## Table of change in volume per atom and distance to the site's neighbours for point defects in crystals that contain gallium

The values in this table are calculated change in volume per atom and distance to the site's neighbours for 10 point defects in crystals that contain gallium, obtained with PBEsol as implemented in GPAW 26.7.0.

| crystal | crystal structure | defect | change in volume (%) | mean distance to neighbours (Å) |
|---|---|---|---|---|
| AlGa | R-3m | Pb-doped, cell of 50 atoms | 2.0 | 3.024 |
| Ga3InSb4 | P-43m | Cd-doped, cell of 32 atoms | -0.5 | 2.728 |
| LiGa2Pt | Heusler | Mg-doped, cell of 32 atoms | 0.8 | 2.702 |
| Ga2Cu | P4/mmm | 12.5% Pt, −0.75% biaxial strain in the (001) plane | 0.8 | 2.684 |
| AlGaAu | I-4m2 | 25% Ag, +4.5% biaxial strain in the (001) plane | 0.0 | 2.647 |
| Cr3Ga | Pm-3n | 25% Ge | -0.2 | 2.536 |
| GaAs | zinc blende | 3.7% Ge | 0.8 | 2.492 |
| AlGaInAs3 | P3m1 | 12.5% Zn | -0.4 | 2.455 |
| Ga6SbAs5 | P31m | Si-doped, cell of 36 atoms | 0.5 | 2.415 |
| GaCuSeS | P3m1 | 25% As | 0.5 | 2.411 |

Pb-doped AlGa has the largest distance to the site's neighbours, 3.024 Å, while GaCuSeS with 25% As has the smallest, 2.411 Å. The distance to the site's neighbours and the change in volume per atom show no clear relation in this table. Of the crystals, 3 contain arsenic. Their mean distance to the site's neighbours is 2.454 Å, compared with 2.676 Å for the remainder.